The elastic constant C13 and maximum zone-centre phonon frequency without LO shift of 9 crystals of space group R-3 were calculated with SevenNet-l3i5, using SevenNet 0.13.0, and are collected in the table.

| crystal | C13 (GPa) | max. phonon at Γ, no LO shift (cm⁻¹) |
|---|---|---|
| Lu4Ti3O12 | 100.4 | 743 |
| NbCu2BiO6 | 92.2 | 648 |
| InCuC2O6 | 59.5 | 1307 |
| La2HfPbO6 | 46.5 | 623 |
| NiMo6Te8 | 43.5 | 221 |
| La2ZrPbO6 | 41.8 | 611 |
| Na2Pb6BiSbO12 | 41.6 | 566 |
| La2TiPbO6 | 36.6 | 616 |
| ZnGeH6 | 18.8 | 1561 |

The maximum zone-centre phonon frequency without LO shift ranges from 221 cm⁻¹ for NiMo6Te8 to 1561 cm⁻¹ for ZnGeH6. The maximum zone-centre phonon frequency without LO shift shows no systematic dependence on the elastic constant C13 among these crystals. The maximum zone-centre phonon frequency without LO shift does not change monotonically along La2TiPbO6 616 cm⁻¹, La2ZrPbO6 611 cm⁻¹, La2HfPbO6 623 cm⁻¹, although only one element is replaced by the next one down its group.